I used VASP 6.6.1 with PBEsol to calculate the electron affinity, maximum atomic spin moment and ionisation energy for 13 single layers. The table gives the values I obtained.

| crystal | electron affinity (eV) | max. spin moment of an atom (μB) | ionisation energy (eV) |
|---|---|---|---|
| CuCl2 | 6.347 | 0.5 | 6.42 |
| CoNi2Cl6 | 5.973 | 2.5 | 6.24 |
| TiMnCl6 | 5.588 | 4.3 | 6.23 |
| Na2ReBr6 | 5.179 | 2.3 | 6.21 |
| Na2ReIBr5 | 5.149 | 2.3 | 6.12 |
| MnNi2Cl6 | 5.495 | 4.4 | 6.03 |
| Na2ReI6 | 5.176 | 2.3 | 6.01 |
| Na2ReI4Br2 | 5.167 | 2.3 | 6.01 |
| MnBr2 | 4.510 | 4.4 | 5.84 |
| Mo3Se2S4 | 3.965 | 0.8 | 5.70 |
| AlCoP2S6 | 3.853 | 1.6 | 4.89 |
| MnBiSbSe4 | 4.556 | 4.2 | 4.89 |
| MnBiSbTe4 | 4.139 | 4.1 | 4.49 |

Comparing the ionisation energy with the maximum atomic spin moment, I did not see a consistent pattern in these crystals. Although the ionisation energy of CoNi2Cl6 (6.24 eV) hardly differs from that of TiMnCl6 (6.23 eV), the maximum atomic spin moment is 2.5 μB in one case and 4.3 μB in the other.